Crystals that contain selenium: band gaps

Take 8 crystals that contain selenium. Their band gaps were worked out with vdW-DF3-opt2 in Quantum ESPRESSO, and that is what the table shows. The geometries used here come from an earlier relaxation with r2SCAN+D3(BJ). We didn't calculate the mean atomic mass. You can read it off the chemical formula.

| crystal | mean atomic mass (u) | band gap (eV) |
|---|---|---|
| Zr2Sn2SeS7 (P3m1) | 60.3 | 0.70 |
| As3PSe6 (Pm) | 73.0 | 0.19 |
| Hf2Sn2SeS7 (P3m1) | 74.8 | 0.70 |
| In4SeS3 (P1) | 79.3 | 1.05 |
| In2SeS (Cm) | 85.2 | 1.05 |
| In4Se3S (P1) | 91.0 | 0.96 |
| InSe (P-6m2) | 96.9 | 0.32 |
| InSe (C2/m) | 96.9 | 0.89 |

Averaged over the 5 crystals that contain sulfur, the band gap is 0.89 eV. For the remaining ones it is 0.47 eV. As far as this table goes, the mean atomic mass and the band gap have no clear connection.